## Computed formation energy, volume per atom and density for a set of crystals of space group Fm-3m

The table below gives the formation energy, volume per atom and density for 11 crystals of space group Fm-3m. All values were obtained from MACE-MPA-0+D3(BJ) calculations carried out in MACE.

```
crystal    formation energy (eV/atom)  volume per atom (Å³)  density (g/cm³)
Sr2HfPbO6                     -2.7402                  14.6            7.463
BaZr2PbO6                     -3.0338                  14.9            6.939
Sr2ZrSnO6                     -2.9763                  14.0            5.704
La2HfZnO6                     -3.1247                  13.1            7.839
Sr2NbInO6                     -2.7654                  14.0            5.697
Sr2ZrPbO6                     -2.6538                  14.9            6.332
BaCaTi2O6                     -3.2997                  12.2            5.011
NaLaZr2O6                     -3.2168                  14.1            5.170
Sr2HfGeO6                     -3.1064                  12.4            7.004
Sr2HfSnO6                     -3.0635                  13.7            6.886
Cs3BiCl6                      -1.8235                  41.1            3.313
```

In general, the volume per atom increases with the formation energy, so that a higher formation energy mostly goes along with a larger volume per atom. Comparing Sr2HfSnO6 and NaLaZr2O6 shows a deviation from this behaviour, since Sr2HfSnO6 combines a higher formation energy (-3.0635 eV/atom against -3.2168 eV/atom) with a volume per atom that is smaller (13.7 Å³ against 14.1 Å³). Each step down the group in the series Sr2HfGeO6 12.4 Å³, Sr2HfSnO6 13.7 Å³, Sr2HfPbO6 14.6 Å³ is accompanied by an increase in the volume per atom. The largest volume per atom in the table belongs to Cs3BiCl6 (41.1 Å³) and the smallest volume per atom to BaCaTi2O6 (12.2 Å³).